Below are 9 sheets that contain tungsten, each with its density of states near the Fermi level and work function as calculated with r2SCAN+rVV10 in VASP. Before these calculations, we relax all crystal structures with PBE+D3(BJ).

| crystal | form | DOS within 0.2 eV of the Fermi level (states/eV per atom) | work function (eV) |
|---|---|---|---|
| WTe2 | 2 layers | 0.16 | 4.548 |
| NbW3S8 | single layer | 0.29 | 5.926 |
| NbW2S6 | 2 layers | 0.35 | 5.978 |
| NbWS4 | 3 layers | 0.44 | 6.122 |
| ReWS4 | single layer | 0.46 | 4.504 |
| TaWSe4 | single layer | 0.51 | 5.471 |
| NbWSe4 | single layer | 0.53 | 5.510 |
| NbWTe4 | single layer | 0.57 | 5.067 |
| NbWSe2S2 | 2 layers | 0.58 | 5.875 |

In this table, the work function and the density of states near the Fermi level show no clear relation. A close match in work function (5.926 eV for NbW3S8, 5.875 eV for NbWSe2S2) comes with a clear difference in density of states near the Fermi level (0.29 states/eV per atom for NbW3S8, 0.58 states/eV per atom for NbWSe2S2). The highest density of states near the Fermi level belongs to NbWSe2S2 (0.58 states/eV per atom), the lowest to WTe2 (0.16 states/eV per atom).